**Crystals that contain oxygen compared by bulk modulus and shear modulus**

We calculated the bulk modulus and shear modulus of 15 crystals that contain oxygen with SevenNet-0. The calculations used SevenNet. The table gives the results. The mean atomic mass follows directly from the composition. It is not computed.

```
crystal         structure  bulk modulus (GPa)  shear modulus (GPa)  mean atomic mass (u)
Y4Br3ClO4            I4mm                21.2                   14                    58
SrAs2H4O8             P-1                35.7                   19                    25
Rb2Al2SO3            R-3m                63.1                   28                    38
Ba3Mg2CdB3O9F3         R3                75.1                   25                    38
Li2MgPbP2O8           P-3                84.0                   43                    31
TiSiGe2N4O2            P1                88.6                   49                    31
CrW2O9               Cmmm               118.9                   71                    47
Sr2HfTiO6            Amm2               130.9                   73                    50
Mg3CdSiSnO8           R3m               136.4                   52                    33
AlGaIn2Cd2O8         C2/m               141.4                   47                    49
LaTiSO2            P4/mmm               143.1                   54                    50
ZnSiO3               C2/m               155.6                   51                    28
Sc2Zr2O7            Fd-3m               174.7                   69                    35
LuSc2AlO6              R3               180.3                   81                    39
Zr2CO                R-3m               196.5                   81                    53
```

In most cases, a higher shear modulus goes with a higher bulk modulus. Compare CrW2O9 with ZnSiO3. The shear modulus of CrW2O9 is higher, at 71 GPa against 51 GPa. But its bulk modulus is lower, at 118.9 GPa against 155.6 GPa. Likewise, Sr2HfTiO6 has a higher shear modulus than LaTiSO2 (73 GPa vs. 54 GPa) but a lower bulk modulus (130.9 GPa vs. 143.1 GPa).

Whether every crystal here can be made is not settled by these calculations. Some are hypothetical.